Mean nearest-neighbour distance, minimum direct gap and formation energy of crystals that contain caesium

Using VASP at the r2SCAN level, the mean nearest-neighbour distance, minimum direct gap and formation energy were computed for 11 crystals that contain caesium, and the table below reports them.

| crystal | structure | mean nearest-neighbour distance (Å) | minimum direct gap (eV) | formation energy (eV/atom) |
|---|---|---|---|---|
| Cs4HgP2 | R-3m | 3.0952 | 1.322 | −0.48 |
| Cs2PtBr3F3 | Fmm2 | 2.4679 | 1.870 | −1.82 |
| CsBr | rock salt | 3.6604 | 4.887 | −2.12 |
| Cs3AuGe4 | Pmmn | 2.9680 | 1.193 | −0.35 |
| CsPbIF2 | P4/mmm | 2.8631 | 2.479 | −2.09 |
| Cs2PdBr3Cl | Amm2 | 2.7380 | 1.705 | −1.53 |
| CsCd4P3 | P4/mmm | 2.7998 | 0.772 | −0.28 |
| Cs2RbBiH6 | Fm-3m | 2.4957 | 2.398 | −0.03 |
| CsSb | P2_1/c | 3.3559 | 0.842 | −0.61 |
| Cs3LaBr6 | Fm-3m | 3.2768 | 4.736 | −2.21 |
| Cs2SiCl2F4 | I4/mmm | 2.1771 | 6.208 | −2.88 |

Among all entries, Cs2SiCl2F4 shows the largest minimum direct gap and CsCd4P3 the smallest minimum direct gap, with values of 6.208 eV and 0.772 eV respectively. The two properties tend to move in opposite directions: where the formation energy is higher, the minimum direct gap is usually smaller.

A counterexample appears with Cs2RbBiH6 and CsSb: with −0.03 eV/atom against −0.61 eV/atom, Cs2RbBiH6 has the higher formation energy, and still its minimum direct gap is larger, at 2.398 eV compared with 0.842 eV. The crystals CsBr and CsPbIF2 have nearly the same formation energy (−2.12 eV/atom and −2.09 eV/atom) but clearly different values of minimum direct gap, 4.887 eV and 2.479 eV respectively.